## Calculated minimum direct gap and formation energy of crystals of space group P4/mmm

For 12 crystals of space group P4/mmm, the minimum direct gap and formation energy listed here come from calculations with PBE, carried out in CP2K 2026.2. One column stands apart: the mean atomic mass is read off the formula, not obtained from the calculations.

| crystal | mean atomic mass (u) | minimum direct gap (eV) | formation energy (eV/atom) |
|---|---|---|---|
| Sc3GaN4 | 32.58 | 0.29 | -1.411 |
| BaSr2Sn3O9 | 54.18 | 0.90 | -2.036 |
| Sc2TiPbO6 | 44.10 | 0.33 | -2.184 |
| Rb2LiBiCl6 | 59.96 | 1.55 | -1.555 |
| GePbB12 | 29.25 | 0.48 | 0.218 |
| Ca2TaInO6 | 47.19 | 2.81 | -2.517 |
| Sc2ZrPbO6 | 48.43 | 1.20 | -2.529 |
| SrHf2SnO6 | 65.93 | 2.95 | -2.956 |
| SrZrSO2 | 48.58 | 2.50 | -2.679 |
| Sc2HfPbO6 | 57.16 | 0.95 | -2.508 |
| ScTaSn2O6 | 55.93 | 1.67 | -2.274 |
| SrZr2SnO6 | 48.48 | 2.82 | -2.791 |

In most cases, the crystals with the higher formation energy turn out to be the ones with the smaller minimum direct gap. Not every crystal follows suit. Although Rb2LiBiCl6 exceeds Sc2TiPbO6 in formation energy, with -1.555 eV/atom against -2.184 eV/atom, its minimum direct gap of 1.55 eV is larger than that of Sc2TiPbO6, which is 0.33 eV. Likewise, the formation energy of ScTaSn2O6 is higher than that of Sc2ZrPbO6, -2.274 eV/atom against -2.529 eV/atom, and still its minimum direct gap is larger, with 1.67 eV for ScTaSn2O6 compared with 1.20 eV for Sc2ZrPbO6. Close as Ca2TaInO6 and Sc2ZrPbO6 are in formation energy (-2.517 eV/atom and -2.529 eV/atom), they stand well apart in minimum direct gap: 2.81 eV for Ca2TaInO6, 1.20 eV for Sc2ZrPbO6. At one end of the range stands SrHf2SnO6, whose minimum direct gap of 2.95 eV is the largest here. At the other end is Sc3GaN4, with 0.29 eV.